For 13 crystals that contain oxygen, the table gives the maximum atomic spin moments as calculated with r2SCAN in VASP. Relaxation of the structures was done earlier with PBE+U, not with the method used here. The mean atomic mass is not a calculated result but follows from the formula.

| crystal | structure | max. spin moment of an atom (μB) | mean atomic mass (u) |
|---|---|---|---|
| Cs5RbFe2O5 | Cm | 3.50 | 72.4 |
| BaNb2V2O11 | R-3m | 0.00 | 37.6 |
| VAgS2O8 | C2/m | 1.86 | 29.2 |
| Mg2Nb2FeO8 | C2/c | 3.66 | 32.2 |
| SrCr3NiO8 | R-3m | 2.29 | 33.1 |
| CrAl7Bi4O18 | P2 | 2.86 | 45.5 |
| SrMnSi2O6 | C2/c | 4.57 | 29.5 |
| Zn2Cr3FeO8 | C2/m | 4.13 | 33.6 |
| Na8Ni2Ag6O9 | P-3 | 1.64 | 43.7 |
| Rb2Mn3SnO9 | P6_3/m | 2.90 | 39.9 |
| Li4Fe5Sb3O16 | P1 | 4.09 | 33.2 |
| Ba3CrO4F | I4/mcm | 2.72 | 60.8 |
| LaNbVO6 | C2 | 0.98 | 42.1 |

SrMnSi2O6 has the largest maximum atomic spin moment in the table, 4.57 μB, and BaNb2V2O11 the smallest maximum atomic spin moment, 0.00 μB. Across these crystals, mean atomic mass and maximum atomic spin moment do not follow each other in any clear way.